This table gives calculated density of states near the Fermi level and Fermi velocity for 9 crystals that contain scandium. The calculations used AM05 and were run in Elk 10.4.9. The geometries come from an earlier relaxation with PBEsol.

<table>
<tr><th>crystal</th><th>structure</th><th>DOS within 0.2 eV of the Fermi level (states/eV per atom)</th><th>mean Fermi velocity (×10⁵ m/s)</th></tr>
<tr><td>Sc2CuAg</td><td>P4mm</td><td>1.3</td><td>1.7</td></tr>
<tr><td>Sc2C</td><td>CdI2 type</td><td>0.9</td><td>2.2</td></tr>
<tr><td>ScHfCu2</td><td>P4/mmm</td><td>1.1</td><td>2.6</td></tr>
<tr><td>ScZn</td><td>CsCl type</td><td>1.0</td><td>3.4</td></tr>
<tr><td>ScRu</td><td>CsCl type</td><td>0.9</td><td>5.3</td></tr>
<tr><td>ScAlPd2</td><td>Heusler</td><td>0.5</td><td>6.3</td></tr>
<tr><td>ScInPd2</td><td>Heusler</td><td>0.5</td><td>6.4</td></tr>
<tr><td>ScSe</td><td>rock salt</td><td>0.6</td><td>6.7</td></tr>
<tr><td>ScS</td><td>rock salt</td><td>0.5</td><td>7.5</td></tr>
</table>

As a rule, though with some exceptions, the Fermi velocity is lower for crystals whose density of states near the Fermi level is higher. Against this tendency, the Fermi velocity of ScSe is higher than that of ScAlPd2, 6.7 ×10⁵ m/s as opposed to 6.3 ×10⁵ m/s, even though ScSe has the higher density of states near the Fermi level of the two (0.6 states/eV per atom as opposed to 0.5 states/eV per atom).